**Crystals that contain ruthenium: calculated maximum zone-centre phonon frequency without LO shift and density of states near the Fermi level**

The maximum zone-centre phonon frequency without LO shift and density of states near the Fermi level shown here for 15 crystals that contain ruthenium were obtained by calculation, with PBEsol as the method and the unnamed code as the program. The mean atomic mass is not a calculated result. It follows directly from the formula.

```
crystal                max. phonon at Γ, no LO shift (cm⁻¹)  mean atomic mass (u)  DOS within 0.2 eV of the Fermi level (states/eV per atom)
PtRu3 (Cu3Au type)                                      193                   125                                                      0.992
CuAgRu2 (Pmmm)                                          239                    93                                                      1.261
CuRu (WC type)                                          263                    82                                                      1.208
CoNiRu2 (Pmmm)                                          248                    80                                                      1.251
VFeRu2 (Heusler)                                        232                    77                                                      0.940
NbRuSi (half-Heusler)                                   268                    74                                                      1.184
FeRu2Si (Heusler)                                       306                    72                                                      0.719
IrRuSi4 (P4/mmm)                                        325                    68                                                      0.547
RuSi (Pnma)                                             434                    65                                                      0.657
Ba2RuSnO6 (P4/mmm)                                      723                    59                                                      0.430
RuOsB4 (Pmm2)                                           846                    56                                                      0.213
Al2NiRu (P4/mmm)                                        386                    53                                                      0.351
Ru2B3 (P6_3/mmc)                                        728                    47                                                      0.204
VRuN2 (P-6m2)                                           626                    45                                                      0.709
SrCaRu2O6 (I-42m)                                       688                    43                                                      0.617
```

On the whole, crystals with a higher mean atomic mass have a lower maximum zone-centre phonon frequency without LO shift, though there are exceptions. The tendency does not always hold. For RuOsB4 the mean atomic mass is 56 u, for VRuN2 it is 45 u. The maximum zone-centre phonon frequency without LO shift of RuOsB4 is 846 cm⁻¹, which is higher than the 626 cm⁻¹ of VRuN2. Likewise, when we compare CuRu with VFeRu2, CuRu has the higher mean atomic mass of the two, at 82 u versus 77 u, whereas its maximum zone-centre phonon frequency without LO shift, 263 cm⁻¹, is higher than that of VFeRu2, which is 232 cm⁻¹.